# Comparing surface energy, ionisation energy and electron affinity across films that contain cobalt

The table gives calculated values for 7 films that contain cobalt. It shows the surface energy, ionisation energy and electron affinity. We used PBEsol in Quantum ESPRESSO 7.5 for all of them.

| crystal | crystal structure | film | surface energy (J/m²) | ionisation energy (eV) | electron affinity (eV) |
|---|---|---|---|---|---|
| ScCoTe(110) | half-Heusler | 8.4 Å | 1.37 | 3.63 | 3.493 |
| CoSbS(001) | Pbca | 11.5 Å | 0.88 | 4.68 | 4.645 |
| ZnCoSO(11-20) | P3m1 | 3.4 Å | 0.28 | 4.98 | 4.866 |
| Co2GeSeS2(001) | P2_1 | 11.1 Å | 0.93 | 5.13 | 4.950 |
| CoSbO4(110) | Imma | 6.3 Å | 1.06 | 5.68 | 5.297 |
| AlCoO3(11-20) | R-3 | 4.8 Å | 2.06 | 5.95 | 5.815 |
| NaCoF4(010) | Cmmm | 14.2 Å | 0.16 | 7.17 | 7.055 |

If we sort the crystals by ionisation energy, they come in the same order as when sorted by electron affinity. There is no exception.